# Table of volume per atom, maximum zone-centre phonon frequency without LO shift and minimum optical phonon frequency for crystals of two elements

For 7 crystals of two elements, the volume per atom, maximum zone-centre phonon frequency without LO shift and minimum optical phonon frequency were computed with PBE+D3(BJ) using CP2K 2026.2, and the results are collected in the following table.

```
crystal	volume per atom (Å³)	max. phonon at Γ, no LO shift (cm⁻¹)	min. optical phonon at Γ (cm⁻¹)
LaB6 (Pm-3m)	10.06	1287.27	188
BaB6 (Pm-3m)	10.99	1141.66	195
GaSe (P6_3/mmc)	24.81	331.43	89
Bi2S3 (R-3m)	25.35	270.09	49
Al3Sn (I4/mmm)	18.88	252.51	100
GeSn (Pmma)	29.39	224.80	45
Ag2Se (I4/mmm)	21.14	88.18	84
```

Of the crystals listed, LaB6 has the highest maximum zone-centre phonon frequency without LO shift, 1287.27 cm⁻¹, and Ag2Se has the lowest maximum zone-centre phonon frequency without LO shift, 88.18 cm⁻¹. A broad positive relation between maximum zone-centre phonon frequency without LO shift and minimum optical phonon frequency is observed: a higher maximum zone-centre phonon frequency without LO shift mostly goes with a higher minimum optical phonon frequency. Compare LaB6 and BaB6: the maximum zone-centre phonon frequency without LO shift is higher for LaB6 (1287.27 cm⁻¹ against 1141.66 cm⁻¹), whereas the minimum optical phonon frequency of LaB6 is lower (188 cm⁻¹ against 195 cm⁻¹). This does not follow the tendency.